Density of states near the Fermi level, mean nearest-neighbour distance and surface energy across films with (010) faces

In this section we look at 18 films with (010) faces, whose density of states near the Fermi level, mean nearest-neighbour distance and surface energy were calculated with PBE in Quantum ESPRESSO 7.5 and are given in the table below.

| crystal | crystal structure | film | DOS within 0.2 eV of the Fermi level (states/eV per atom) | mean nearest-neighbour distance (Å) | surface energy (J/m²) |
|---|---|---|---|---|---|
| Cs2ZrAsP(010) | Immm | 10.7 Å | 0.900 | 2.944 | 0.2 |
| VBiN2F2(010) | Cmmm | 3.8 Å | 0.660 | 1.993 | 0.2 |
| CuAgS2(010) | P2_1/c | 9.5 Å | 0.678 | 2.292 | 0.8 |
| Al2Ni3Sb2(010) | Cm | 9.8 Å | 0.521 | 2.478 | 1.1 |
| RbRu2Ge2(010) | Fddd | 8.0 Å | 0.691 | 2.604 | 1.1 |
| Ni2SiGe(010) | P2_1/m | 6.9 Å | 0.463 | 2.287 | 1.6 |
| HfSi(010) | Pnma | 7.6 Å | 0.480 | 2.545 | 1.8 |
| Zr2CoP(010) | P2_1/m | 7.3 Å | 0.896 | 2.415 | 1.9 |
| W2Si3Ge(010) | Amm2 | 9.2 Å | 0.553 | 2.541 | 2.1 |
| AgW2(010) | Fmmm | 6.6 Å | 0.822 | 2.676 | 2.1 |
| TiMo(010) | Cmmm | 11.7 Å | 1.230 | 2.677 | 2.2 |
| ZrTiN(010) | Cmmm | 11.5 Å | 0.906 | 2.146 | 2.4 |
| AgW4(010) | Fmmm | 8.9 Å | 0.790 | 2.675 | 2.5 |
| NiIrSi2(010) | Pmc2_1 | 11.9 Å | 0.354 | 2.328 | 2.6 |
| TaNbCN(010) | Cm | 6.0 Å | 0.666 | 2.109 | 2.7 |
| FeCoB2(010) | Pmc2_1 | 11.8 Å | 0.710 | 1.928 | 3.0 |
| WMo(010) | Cmmm | 18.0 Å | 0.651 | 2.709 | 3.0 |
| FeCoB(010) | Ima2 | 5.0 Å | 0.847 | 1.992 | 3.1 |

The density of states near the Fermi level ranges from 0.354 states/eV per atom for NiIrSi2(010) up to 1.230 states/eV per atom for TiMo(010). Setting the density of states near the Fermi level beside the mean nearest-neighbour distance, we see no recognizable trend in the values of this table.